The data cover 8 crystals of three elements. Their minimum direct gaps were computed in Quantum ESPRESSO 7.5 at the AM05 level. Atomic positions and cells were relaxed beforehand with PBEsol. The mean atomic mass was taken from the formula, not from the calculations.

```
crystal	minimum direct gap (eV)	mean atomic mass (u)
TlBiS2 (P6_3/mmc)	0.4	119.4
CdZnS2 (P3m1)	1.3	60.5
AlPSe4 (I-4)	1.5	62.3
ScTlS2 (P6_3/mmc)	1.6	78.4
Al2AsP (R3m)	2.2	40.0
WSnO5 (I4mm)	2.2	54.6
Si3Ge3N8 (Pm)	3.2	29.6
Si2SnO6 (C2)	3.6	30.1
```

The largest minimum direct gap in the table belongs to Si2SnO6, at 3.6 eV. The smallest belongs to TlBiS2, at 0.4 eV. As a rule, a higher mean atomic mass comes with a smaller minimum direct gap. The trend is clear but not strict. ScTlS2 and CdZnS2 go against this tendency. ScTlS2 has the higher mean atomic mass of the two (78.4 u against 60.5 u). Yet its minimum direct gap is larger (1.6 eV against 1.3 eV).